### Calculated density, mean nearest-neighbour distance and net spin moment per atom: crystals of space group Cmmm

Let me start with what is in the table: 8 crystals of space group Cmmm and their density, mean nearest-neighbour distance and net spin moment per atom, each value from a VASP 6.6.1 calculation with PBE.

```
crystal      density (g/cm³)  mean nearest-neighbour distance (Å)  net moment per atom (μB)
Co2PdPt                13.01                                2.658                      1.13
Ni9PdPt2               11.65                                2.576                      0.61
FeNi9Pt2               11.37                                2.509                      0.80
Fe3Co2NiSn6             8.28                                2.628                      0.48
ErNbO4                  6.69                                2.033                      0.50
ZrCr3N4                 6.38                                2.105                      1.02
TiNbO4                  4.99                                2.006                      0.07
YTi2Al3O9               4.54                                1.895                      0.13
```

Broadly, crystals with a larger net spin moment per atom also have a higher density, though not every pair follows this. Not every pair fits. With 1.02 μB, ZrCr3N4 has a larger net spin moment per atom than Ni9PdPt2 (0.61 μB), and still its density of 6.38 g/cm³ is lower than that of Ni9PdPt2, 11.65 g/cm³. Here's one grouping: 3 crystals that contain oxygen, with a mean net spin moment per atom of 0.23 μB, and the others, with a mean of 0.81 μB. Of all the crystals here, Co2PdPt gives the largest net spin moment per atom, 1.13 μB, and TiNbO4 the smallest net spin moment per atom, 0.07 μB.

Measured volumes are usually a little smaller than those from PBE, so its densities are slightly too low.